Crystals of space group P-4m2 that contain antimony: calculated lattice parameter a and Young's modulus

The table below lists the lattice parameter a and Young's modulus of 6 crystals of space group P-4m2 that contain antimony. All values were calculated with PET-OMat-S in UPET 0.3.1.

| crystal | a (Å) | Young's modulus (GPa) |
|---|---|---|
| Ca2Pb3Sb3 | 4.812 | 17.82 |
| Ca2Sn2Pb3Sb | 4.849 | 35.35 |
| La2CuRuSb4 | 4.442 | 53.56 |
| GaAlSb2 | 4.404 | 73.68 |
| Al3Sb2As | 4.287 | 78.35 |
| AlBSb2 | 4.034 | 94.87 |

In most cases, a crystal whose Young's modulus is higher has a lattice parameter a that is smaller. Not every crystal fits this picture. For Ca2Sn2Pb3Sb the Young's modulus is 35.35 GPa, which is higher than the 17.82 GPa of Ca2Pb3Sb3, but for Ca2Pb3Sb3 the lattice parameter a is 4.812 Å, and that of Ca2Sn2Pb3Sb, 4.849 Å, is larger. The 3 crystals that contain aluminium have a mean Young's modulus of 82.30 GPa, while the others have a mean of 35.58 GPa. Of the crystals in the table, AlBSb2 has the highest Young's modulus, 94.87 GPa, and Ca2Pb3Sb3 has the lowest, 17.82 GPa.